Crystals of space group P-62m that contain nitrogen: density, lattice parameter a and Young's modulus

Calculated values of the density, lattice parameter a and Young's modulus are reported here for 12 crystals of space group P-62m that contain nitrogen. All calculations used PET-OMat-S as implemented in UPET. Calculations of this kind do not establish whether all of these crystals can be made, and some of them exist only on paper.

| crystal | density (g/cm³) | a (Å) | Young's modulus (GPa) |
|---|---|---|---|
| Lu3Te3N | 8.1 | 7.4230 | 43 |
| Sc3Te3N | 5.1 | 7.1892 | 44 |
| Y3Te3N | 5.5 | 7.5214 | 58 |
| Sc5GaN6 | 4.0 | 6.3698 | 189 |
| NbVCrN3 | 6.5 | 5.0008 | 336 |
| TiTaNbN3 | 9.0 | 5.2035 | 392 |
| TaW2N3 | 15.4 | 5.0199 | 421 |
| TaNb5N6 | 9.3 | 5.1814 | 450 |
| TaN | 14.0 | 5.2319 | 451 |
| Ta4Nb2C3N3 | 12.1 | 5.2026 | 463 |
| Hf2NbMo3N6 | 10.5 | 5.0908 | 467 |
| HfNb2Mo3N6 | 9.5 | 5.0804 | 468 |

A higher density is, for the most part, accompanied by a higher Young's modulus. The tendency does not hold for TaW2N3 compared with HfNb2Mo3N6. Although the density of TaW2N3 is higher, 15.4 g/cm³ as opposed to 9.5 g/cm³, its Young's modulus of 421 GPa is lower than the 468 GPa of HfNb2Mo3N6. A further exception concerns Lu3Te3N and Sc5GaN6. Lu3Te3N has the higher density (8.1 g/cm³ against 4.0 g/cm³), yet its Young's modulus (43 GPa) is lower than that of Sc5GaN6 (189 GPa). In terms of density, TaW2N3 (15.4 g/cm³) and Sc5GaN6 (4.0 g/cm³) mark the two ends of the range.